Calculations with HSE06, performed in VASP 6.6.1, provide the band gaps of the 14 crystals that contain tellurium tabulated below. Structural relaxation had been performed separately, with r2SCAN+rVV10, before the values reported here were computed. Unlike the other columns, the mean atomic mass is derived from the formula alone and not from the calculations.

| crystal | band gap (eV) | mean atomic mass (u) |
|---|---|---|
| Sn8TeO7 (Cm) | 1.47 | 74 |
| TiMoTe2S2 (P-6m2) | 0.00 | 77 |
| Cr2TeI2O (Pmm2) | 0.00 | 84 |
| Ge2TeSe (P2_1/m) | 0.95 | 88 |
| Pb4P2Te2S5 (R-3m) | 0.42 | 100 |
| Cd2TeSe (P4/nmm) | 0.00 | 108 |
| SnSb2Te2Se2 (R3m) | 0.22 | 111 |
| Sn2TeSe (P2_1/m) | 0.88 | 111 |
| GeSb2Te4 (I-4m2) | 0.00 | 118 |
| PbSb2Te4 (R-3m) | 0.58 | 137 |
| Bi2Te2S (R-3m) | 0.74 | 141 |
| GeBi2Te4 (R-3m) | 1.02 | 143 |
| ReTe2 (P6_3/mmc) | 0.00 | 147 |
| PbBi2Te4 (R-3m) | 0.97 | 162 |

The 3 crystals that contain bismuth have a mean band gap of 0.91 eV, compared with 0.41 eV for the remaining ones. No clear relation between band gap and mean atomic mass can be seen in this table.